### Minimum direct gaps of crystals that contain oxygen

Below are calculated minimum direct gaps for 8 crystals that contain oxygen. Method: HSE06, program: the unnamed code. Structures: relaxed earlier with PBEsol, then used as they were. Mean atomic mass comes from the formula alone, not from the calculations.

```
crystal            mean atomic mass (u)  minimum direct gap (eV)
MgTiO3 (C2/m)                        24                     4.58
V2ZnO6 (C2)                          29                     4.20
ZrTiO4 (Pmma)                        34                     3.73
Sr2ZrTiO6 (I4/m)                     41                     4.28
K2TaNbO6 (Fm-3m)                     45                     3.17
HfSiO4 (I4_1/amd)                    45                     7.75
Ba2ZrTiO6 (Fm-3m)                    51                     3.92
ZrHfO4 (P2_1/m)                      56                     6.13
```

Sorting by mean atomic mass tells little about minimum direct gap. The two look unrelated in this set. The largest minimum direct gap belongs to HfSiO4 (7.75 eV), the smallest to K2TaNbO6 (3.17 eV).